Survey of density and Fermi velocity in crystals that contain titanium

We ran r2SCAN calculations in VASP 6.6.1 for 6 crystals that contain titanium. The table gives the resulting density and Fermi velocity for each of them.

| crystal | structure | density (g/cm³) | mean Fermi velocity (×10⁵ m/s) |
|---|---|---|---|
| TiCoPtRu | Pmmm | 12.474 | 3.7 |
| TiTaN2 | P4/mmm | 10.502 | 8.8 |
| TiTaCu2 | P-6m2 | 9.954 | 2.8 |
| TiTaC2 | R-3m | 9.824 | 7.1 |
| TiMoC | P3m1 | 6.854 | 2.0 |
| TiMoSi2 | Pmm2 | 5.721 | 5.6 |

The density spans from 5.721 g/cm³ for TiMoSi2 up to 12.474 g/cm³ for TiCoPtRu. In this table, the Fermi velocity and the density show no clear relation to each other.